Calculations with LDA in VASP provided the elastic constant C11 and Debye temperature for the 15 crystals of two elements in the following table.

| crystal | structure | C11 (GPa) | elastic Debye temperature (K) |
|---|---|---|---|
| NbMo2 | I4/mmm | 459 | 433.9 |
| Ni3Pd | Cu3Au type | 324 | 460.4 |
| AgBr | zinc blende | 47 | 90.0 |
| VFe | CsCl type | 306 | 377.8 |
| RuGe | CsCl type | 457 | 397.6 |
| Li2Y | cubic Laves | 43 | 223.9 |
| RuSi | CsCl type | 556 | 535.8 |
| YNi2 | cubic Laves | 202 | 363.6 |
| RhSi | P2_13 | 378 | 482.9 |
| HgS | zinc blende | 78 | 165.2 |
| FeCo | CsCl type | 316 | 499.1 |
| Rb2Te | antifluorite | 23 | 119.3 |
| LaH2 | fluorite | 94 | 332.8 |
| WSi2 | I4/mmm | 464 | 628.6 |
| SiSn | P-6m2 | 118 | 310.5 |

Crystals with a higher elastic constant C11 mostly have a higher Debye temperature as well. For NbMo2 and FeCo, the tendency is reversed. Although NbMo2 has the higher elastic constant C11 (459 GPa against 316 GPa), its Debye temperature of 433.9 K is lower than that of FeCo, 499.1 K. In the data for RuGe and Ni3Pd, too, the tendency does not hold. The elastic constant C11 is higher for RuGe (457 GPa) than for Ni3Pd (324 GPa), yet the Debye temperature of RuGe is lower, with 397.6 K against 460.4 K. At 556 GPa, the elastic constant C11 of RuSi is the highest in the table, while Rb2Te has the lowest, 23 GPa.